Calculations with PBEsol, carried out in Quantum ESPRESSO, gave the density of states near the Fermi level, work function and surface energy of 13 films with (110) faces shown in the table.

```
crystal         crystal structure    film  DOS within 0.2 eV of the Fermi level (states/eV per atom)  work function (eV)  surface energy (J/m²)
GaIn(110)               CsCl type  10.0 Å                                                       0.46                3.91                   0.43
In2Pt(110)           antifluorite  11.3 Å                                                       0.46                4.41                   1.02
LiInAgPd(110)               F-43m   6.8 Å                                                       0.54                4.25                   1.09
ScBi(110)               rock salt   6.3 Å                                                       0.65                4.08                   1.10
InCo(110)               CsCl type   8.7 Å                                                       1.10                4.65                   1.36
ScP(110)                rock salt   7.4 Å                                                       0.22                4.20                   1.69
Al2NiAgRu(110)               I4mm   8.4 Å                                                       0.46                4.78                   1.90
TiAlCo2(110)               P4/mmm   4.1 Å                                                       0.86                4.60                   2.10
Ta(110)                       bcc  16.3 Å                                                       1.27                4.83                   2.62
V(110)                        bcc   8.4 Å                                                       1.58                4.90                   2.67
TaAlRu2(110)              Heusler   8.7 Å                                                       0.55                4.67                   2.96
CoNiW2(110)                  Pmmm   8.6 Å                                                       0.98                5.21                   2.99
TiOs(110)               CsCl type  13.0 Å                                                       0.60                4.75                   3.20
```

When the crystals were compared pairwise, the one with the larger work function usually also had the higher surface energy. An exception was V(110), whose work function of 4.90 eV exceeded the 4.75 eV of TiOs(110), while its surface energy of 2.67 J/m² was lower than the 3.20 J/m² of TiOs(110). Of the crystals in the table, TiOs(110) had the highest surface energy (3.20 J/m²) and GaIn(110) the lowest surface energy (0.43 J/m²).